## Calculated values of density of states near the Fermi level and Fermi velocity for crystals of three elements

We calculated the density of states near the Fermi level and Fermi velocity of 11 crystals of three elements with AM05 as implemented in VASP, and the values are collected in the table. The geometries used here were taken from earlier relaxations with PBEsol. The mean atomic mass in the table was obtained from the chemical formula and was not a result of the calculations.

| crystal | DOS within 0.2 eV of the Fermi level (states/eV per atom) | mean Fermi velocity (×10⁵ m/s) | mean atomic mass (u) |
|---|---|---|---|
| CrMoN2 (Cm) | 0.533 | 3.926 | 43.99 |
| ScTiPt2 (Amm2) | 0.777 | 3.186 | 120.75 |
| HfVCd (I4mm) | 0.992 | 2.619 | 113.95 |
| Fe2CoNi (P3m1) | 1.799 | 2.097 | 57.33 |
| ScTaPt2 (Amm2) | 0.647 | 3.247 | 154.02 |
| AgAuPt2 (P2/m) | 0.491 | 6.230 | 173.75 |
| Al2NiCu (P4/mmm) | 0.225 | 8.780 | 44.05 |
| AlCu2Au (Pmmm) | 0.306 | 9.541 | 87.76 |
| CdGeP2 (R3m) | 0.249 | 3.661 | 61.75 |
| NiIrRu2 (Pmm2) | 1.201 | 3.080 | 113.26 |
| AgAuRh2 (P2/m) | 1.371 | 3.182 | 127.66 |

The highest Fermi velocity in the set belonged to AlCu2Au, at 9.541 ×10⁵ m/s, while Fe2CoNi had the lowest Fermi velocity, at 2.097 ×10⁵ m/s. When the crystals were compared pairwise, the one with the higher Fermi velocity usually had the lower density of states near the Fermi level. The trend was broken by AgAuPt2 and CdGeP2: although the Fermi velocity was higher for AgAuPt2 (6.230 ×10⁵ m/s) than for CdGeP2 (3.661 ×10⁵ m/s), the density of states near the Fermi level of AgAuPt2 was higher, at 0.491 states/eV per atom against 0.249 states/eV per atom. The mean Fermi velocity was 6.318 ×10⁵ m/s among the 3 crystals that contain gold and 3.825 ×10⁵ m/s among those that did not.